# Oxygen-doped crystals that contain nitrogen: distance to the site's neighbours and change in volume per atom

The values below are calculated, not measured. They give the distance to the site's neighbours and change in volume per atom of 12 oxygen-doped crystals that contain nitrogen, from PET-OMat-S runs in UPET.

```
crystal     crystal structure                                                             defect  mean distance to neighbours (Å)  change in volume (%)
YSc4N5                   C2/m                                          O-doped, cell of 30 atoms                           2.3258                −0.138
Ge2SiN4                    Pm                                          O-doped, cell of 28 atoms                           1.9156                 0.533
ScN                    I4/mmm   O-doped, −1% biaxial strain in the (001) plane, cell of 32 atoms                           2.2688                −0.117
Al3Ga3PN5                P3m1                                          O-doped, cell of 36 atoms                           2.0541                 0.955
YAl2N3                 P2_1/m                                          O-doped, cell of 24 atoms                           2.3035                 0.017
YScInN3                 P-3m1                                          O-doped, cell of 36 atoms                           2.3989                 0.157
AlGa2N3                  P3m1                                          O-doped, cell of 36 atoms                           2.0033                 0.220
GaAlN2                   P3m1  O-doped, −2% biaxial strain in the (0001) plane, cell of 36 atoms                           1.9907                 0.300
H4NF                   P6_3mc                                          O-doped, cell of 36 atoms                           1.1589                 1.124
Sc3In2N5                 C2/m                                          O-doped, cell of 30 atoms                           2.3607                 0.120
SiGe5N8                   I-4                                          O-doped, cell of 28 atoms                           1.9332                 0.222
Si2Ge3SnN8                 Pm                                          O-doped, cell of 28 atoms                           1.9307                 0.939
```

In most cases, a crystal with a larger change in volume per atom has a smaller distance to the site's neighbours. This is a tendency, not a law. O-doped SiGe5N8 and O-doped Al3Ga3PN5 are a counterexample. With 0.955 % against 0.222 %, O-doped Al3Ga3PN5 has the larger change in volume per atom. But its distance to the site's neighbours is larger: 2.0541 Å, against 1.9332 Å for O-doped SiGe5N8. Compare O-doped YScInN3 with O-doped ScN as well. Their changes in volume per atom are 0.157 % and −0.117 %, so the change in volume per atom of O-doped YScInN3 is larger. Their distances to the site's neighbours are 2.3989 Å and 2.2688 Å. The distance to the site's neighbours of O-doped YScInN3 is thus larger, which again goes against the trend. The change in volume per atom averages 0.005 % over the 4 crystals that contain scandium. Over the other crystals it averages 0.539 %. The change in volume per atom ranges from −0.138 % for O-doped YSc4N5 to 1.124 % for O-doped H4NF.